I ran PBE calculations in VASP for 8 crystals of space group P2_1/m that contain oxygen. The table gives their density, formation energy and band gap. Measured band gaps are usually larger than those calculated with PBE.

```
crystal    density (g/cm³)  formation energy (eV/atom)  band gap (eV)
Y2O3                 5.388                     -3.5236           2.86
Li4H3BrO3            1.936                     -1.6063           4.56
InAg2AuO2            7.702                     -0.2018           0.00
Li4H3IO3             2.255                     -1.5574           4.36
Mg3ZnO4              4.313                     -2.3732           3.15
ReMoO6               5.670                     -1.7732           0.00
Li4H3ClO3            1.509                     -1.6392           4.69
WMoO6                5.395                     -2.0581           0.18
```

For formation energy, InAg2AuO2 is at the top with -0.2018 eV/atom. Y2O3 is at the bottom with -3.5236 eV/atom. Knowing the formation energy of a crystal here tells you little about its band gap. Only one element changes along Li4H3ClO3 -1.6392 eV/atom, Li4H3BrO3 -1.6063 eV/atom, Li4H3IO3 -1.5574 eV/atom, going down a group. The formation energy rises at each step.